In this exercise we look at 6 crystals of space group Cmcm that contain lithium. Their band gaps were calculated with LDA, using SIESTA 5.4.2, and are listed in the table. Structures were not relaxed with the method used here but earlier, with PBEsol. The mean atomic mass follows from the chemical formula alone and did not need any calculation.

| crystal | mean atomic mass (u) | band gap (eV) |
|---|---|---|
| Li4TiO4 | 15.5 | 4.639 |
| Na2Li | 17.6 | 0.000 |
| Li2CrO4 | 18.6 | 2.442 |
| LiVMnO4 | 25.3 | 0.279 |
| LiVFeO4 | 25.4 | 0.000 |
| LiTaO3 | 47.2 | 3.512 |

No clear connection between band gap and mean atomic mass appears among the crystals listed.